### The calculated formation energy, density and volume per atom of a set of crystals that contain arsenic

Using PET-OMat-S in UPET, we calculated the formation energy, density and volume per atom of 9 crystals that contain arsenic, and the results are collected in the table below. The mean atomic mass in the table is not a calculated result, but follows directly from each formula.

| crystal | structure | formation energy (eV/atom) | density (g/cm³) | mean atomic mass (u) | volume per atom (Å³) |
|---|---|---|---|---|---|
| Al4Ga2As5P | P3m1 | -0.446 | 3.904 | 54 | 23.145 |
| AlGaIn2As4 | Pm | -0.288 | 4.886 | 78 | 26.598 |
| Al2SbAs | P3m1 | -0.273 | 3.884 | 63 | 26.790 |
| Ga4AsN3 | P3m1 | -0.229 | 5.784 | 49 | 14.205 |
| GaInSbAs | Cm | -0.168 | 5.295 | 95 | 29.891 |
| In4Sb2AsP | P-42m | -0.141 | 5.222 | 101 | 32.146 |
| Ga2In3Sb4As | R3m | -0.132 | 5.339 | 105 | 32.528 |
| GaIn2As2N | Cm | -0.126 | 5.719 | 77 | 22.415 |
| In5Sb4As | R3m | -0.125 | 5.367 | 114 | 35.151 |

- The volume per atom and the mean atomic mass move together for most of these crystals, a larger volume per atom generally coming with a higher mean atomic mass.
- The trend is not without exceptions. The volume per atom of Al4Ga2As5P is larger than that of GaIn2As2N, 23.145 Å³ compared with 22.415 Å³, but the mean atomic mass of Al4Ga2As5P is lower: 54 u against 77 u.
- In5Sb4As has the largest volume per atom in the table, 35.151 Å³, and Ga4AsN3 the smallest volume per atom, 14.205 Å³.

Whether all of these crystals can be made is a question that calculations of this sort leave open. Some have never existed outside a computer.